Here are the density of states near the Fermi level, density, Fermi velocity and lattice parameter a I calculated for 13 crystals with the fcc structure, using rev-vdW-DF2 as implemented in CP2K 2026.2.

| crystal | DOS within 0.2 eV of the Fermi level (states/eV per atom) | density (g/cm³) | mean Fermi velocity (×10⁵ m/s) | a (Å) |
|---|---|---|---|---|
| Al | 0.39 | 2.7 | 15.245 | 4.048 |
| Y | 1.51 | 4.7 | 3.589 | 5.021 |
| Ti | 1.69 | 4.7 | 3.537 | 4.084 |
| Nb | 1.52 | 8.3 | 5.149 | 4.205 |
| Mn | 1.49 | 8.5 | 4.117 | 3.497 |
| Cu | 0.30 | 8.8 | 10.876 | 3.627 |
| Ag | 0.27 | 10.2 | 14.086 | 4.120 |
| Tc | 1.11 | 11.3 | 6.934 | 3.859 |
| Pd | 2.27 | 11.7 | 2.879 | 3.928 |
| Hf | 1.46 | 13.4 | 4.568 | 4.461 |
| Au | 0.29 | 18.6 | 13.174 | 4.125 |
| Re | 0.86 | 20.9 | 7.354 | 3.896 |
| Pt | 1.85 | 20.9 | 4.156 | 3.955 |

Of all the crystals in the table, Pd has the highest density of states near the Fermi level, at 2.27 states/eV per atom, while Ag has the lowest, at 0.27 states/eV per atom. The density of states near the Fermi level and the Fermi velocity broadly run against each other here, so that a higher density of states near the Fermi level usually comes with a lower Fermi velocity.

Al and Au go against the trend. With a density of states near the Fermi level of 0.39 states/eV per atom, Al lies above Au at 0.29 states/eV per atom, while its Fermi velocity is higher, at 15.245 ×10⁵ m/s against 13.174 ×10⁵ m/s. The same happens with Nb and Mn. At 1.52 states/eV per atom, Nb has a higher density of states near the Fermi level than Mn (1.49 states/eV per atom), but its Fermi velocity (5.149 ×10⁵ m/s) is still higher than that of Mn (4.117 ×10⁵ m/s).